### Zinc-doped crystals: change in volume per atom and maximum atomic spin moment

Below you'll find change in volume per atom and maximum atomic spin moment for 7 zinc-doped crystals. These are calculated values. I used GPAW with PBEsol.

| crystal | crystal structure | defect | change in volume (%) | max. spin moment of an atom (μB) |
|---|---|---|---|---|
| CsLi2Cl3 | Cmcm | Zn-doped, cell of 24 atoms | 4.599 | 0.3 |
| Co3NiSi4 | P4/mmm | Zn-doped, cell of 32 atoms | 1.762 | 0.0 |
| LiCl | R-3m | Zn-doped, +1% biaxial strain in the (111) plane, cell of 32 atoms | 1.388 | 0.4 |
| VCu3Se4 | P-43m | Zn-doped, cell of 32 atoms | 1.373 | 0.5 |
| NaF | rock salt | Zn-doped, cell of 32 atoms | 1.093 | 0.4 |
| CrF3 | R-3c | Zn-doped, cell of 32 atoms | 0.682 | 2.7 |
| MnGa4 | Im-3m | Zn-doped, cell of 30 atoms | -0.257 | 0.9 |

The change in volume per atom ranges from -0.257 % for Zn-doped MnGa4 to 4.599 % for Zn-doped CsLi2Cl3. If you sort by change in volume per atom, the maximum atomic spin moment mostly drops as you go. A larger change in volume per atom tends to mean a smaller maximum atomic spin moment. It doesn't hold for every pair. Zn-doped CsLi2Cl3 has a change in volume per atom of 4.599 % and Zn-doped Co3NiSi4 one of 1.762 %. Still, the maximum atomic spin moment of Zn-doped CsLi2Cl3 (0.3 μB) is larger than that of Zn-doped Co3NiSi4 (0.0 μB).